## Calculated work function and density of states near the Fermi level for films that contain molybdenum

This data set contains 12 films that contain molybdenum. For each, VASP 6.6.1 with PBE provides the calculated work function and density of states near the Fermi level. A prior relaxation with PBEsol provides the crystal structures for these calculations.

| crystal | crystal structure | film | work function (eV) | DOS within 0.2 eV of the Fermi level (states/eV per atom) |
|---|---|---|---|---|
| MoN(110) | I4/mmm | 8.0 Å | 3.724 | 0.51 |
| NbMo(100) | P2/m | 6.5 Å | 3.748 | 1.16 |
| W2Mo5(001) | C2/m | 5.2 Å | 3.879 | 1.14 |
| MoGe2(001) | Pnma | 17.1 Å | 3.907 | 0.31 |
| TiMoN2(10-10) | P-3m1 | 9.8 Å | 4.157 | 0.45 |
| WMoSi3Ge(110) | P4mm | 9.1 Å | 4.302 | 0.49 |
| AlMoB(001) | Cmcm | 6.2 Å | 4.414 | 0.68 |
| Fe2MoB4(001) | – | 12 Å, Fe at the surface | 4.561 | 0.49 |
| ZrMoTe8(100) | P422 | 12.9 Å | 4.729 | 0.65 |
| Fe2CoMo(110) | – | 8 Å, Mo at the surface | 4.743 | 1.24 |
| MoP4(001) | C2/c | 10.8 Å | 4.827 | 0.30 |
| Co3Mo(111) | Cu3Au type | 6.1 Å | 5.019 | 1.27 |

Across these crystals, the density of states near the Fermi level and the work function do not relate in any obvious pattern. MoN(110) shows the smallest work function (3.724 eV), while Co3Mo(111) shows the largest (5.019 eV).